The table lists the net spin moment per atom, density of states near the Fermi level and degree of spin polarisation near the Fermi level of 7 crystals of space group I4/mmm that contain cobalt, calculated with LDA in Quantum ESPRESSO. The geometries come from a prior relaxation with PBEsol. Mean atomic mass follows from the formula alone and is not a result of the calculations.

| crystal | net moment per atom (μB) | DOS within 0.2 eV of the Fermi level (states/eV per atom) | degree of spin polarisation (%) | mean atomic mass (u) |
|---|---|---|---|---|
| Fe4Co4N | 1.72 | 1.0 | 52.09 | 53 |
| Fe4Co | 2.28 | 0.7 | 20.01 | 56 |
| FeCo2Ni | 1.58 | 1.0 | 62.59 | 58 |
| Co2NiCu | 0.96 | 1.2 | 72.74 | 60 |
| InCo2Ni | 0.75 | 1.3 | 73.22 | 73 |
| BaCo2As2 | 0.15 | 0.9 | 22.07 | 81 |
| AlCo2Pt | 0.67 | 1.1 | 57.45 | 85 |

InCo2Ni has the highest degree of spin polarisation near the Fermi level in the table (73.22 %), and Fe4Co has the lowest degree of spin polarisation near the Fermi level (20.01 %). Degree of spin polarisation near the Fermi level and density of states near the Fermi level mostly change together, with higher degrees of spin polarisation near the Fermi level going along with higher densities of states near the Fermi level.

FeCo2Ni and AlCo2Pt go against this. FeCo2Ni has the higher degree of spin polarisation near the Fermi level (62.59 % against 57.45 %), yet its density of states near the Fermi level, 1.0 states/eV per atom, is lower than that of AlCo2Pt, 1.1 states/eV per atom. Splitting the table by whether the crystals contain nickel gives a mean degree of spin polarisation near the Fermi level of 69.52 % for those 3 and 37.91 % for the others.